### Lead-doped crystals and their calculated maximum atomic spin moment, change in volume per atom and maximum gap near the Fermi level

All maximum atomic spin moment, change in volume per atom and maximum gap near the Fermi level values for the 6 lead-doped crystals below were calculated in the unnamed plane-wave code at the PBEsol level.

| crystal | crystal structure | defect | max. spin moment of an atom (μB) | change in volume (%) | max. gap near the Fermi level (eV) |
|---|---|---|---|---|---|
| NaLiCr2F8 | Immm | Pb-doped, cell of 36 atoms | 2.32 | 6.3 | 1.2 |
| SrAl4O7 | C2/c | Pb-doped, cell of 48 atoms | 0.23 | 2.7 | 2.5 |
| GaCuO2 | Pna2_1 | Pb-doped, cell of 32 atoms | 0.23 | 3.6 | 0.5 |
| CuBC4N4 | P-43m | Pb-doped, cell of 40 atoms | 0.16 | 5.4 | 1.9 |
| Zn2AlCuS4 | I-42m | Pb-doped, cell of 40 atoms | 0.11 | 2.7 | 1.1 |
| Cs4AgAu3O4 | Fmm2 | Pb-doped, cell of 36 atoms | 0.05 | 2.1 | 1.0 |

- There is a general tendency for the maximum atomic spin moment to be larger in crystals whose change in volume per atom is larger.
- The tendency does not hold for every pair. Pb-doped CuBC4N4 has the larger change in volume per atom (5.4 % against 2.7 % for Pb-doped SrAl4O7), yet its maximum atomic spin moment of 0.16 μB is smaller than that of Pb-doped SrAl4O7, at 0.23 μB.
- The change in volume per atom ranges from 2.1 % for Pb-doped Cs4AgAu3O4 up to 6.3 % for Pb-doped NaLiCr2F8.
- Averaged over the 3 entries that contain oxygen, the change in volume per atom is 2.8 %, compared with 4.8 % for the rest.